Calculated mean nearest-neighbour distance and minimum direct gap for films that contain yttrium

This table holds calculated mean nearest-neighbour distance and minimum direct gap for 9 films that contain yttrium. The method was PBEsol, and the program was VASP 6.6.1.

```
crystal        crystal structure                     film  mean nearest-neighbour distance (Å)  minimum direct gap (eV)
YAgTe2(100)              P-42_1m                   10.4 Å                               2.7976                    0.535
LiYS2(11-20)                R-3m                    7.7 Å                               2.4831                    2.194
YN(001)                        –    7 Å, Y at the surface                               2.3501                    0.228
YCuSO(11-20)                 R3m                   11.4 Å                               2.1593                    1.517
LaLuY2O6(010)                  –   8 Å, Lu at the surface                               2.1498                    2.877
Y2O3(001)                P-42_1c                   11.7 Å                               2.1034                    2.594
Y3GaO6(0001)                   –  10 Å, Ga at the surface                               2.0658                    3.903
YAuO2(10-10)            P6_3/mmc                   15.3 Å                               2.0563                    2.596
YAlO3(11-20)                R-3c                    5.3 Å                               1.9122                    4.063
```

Broadly, minimum direct gap falls as mean nearest-neighbour distance rises. The tendency fails for YAgTe2(100) and YN(001): mean nearest-neighbour distance 2.7976 Å against 2.3501 Å, minimum direct gap 0.535 eV against 0.228 eV. The crystal with the larger mean nearest-neighbour distance, YAgTe2(100), has the larger minimum direct gap. For the 6 crystals that contain oxygen, the minimum direct gap averages 2.925 eV. The remaining crystals average 0.986 eV. Of all entries, YAlO3(11-20) has the largest minimum direct gap (4.063 eV) and YN(001) the smallest (0.228 eV).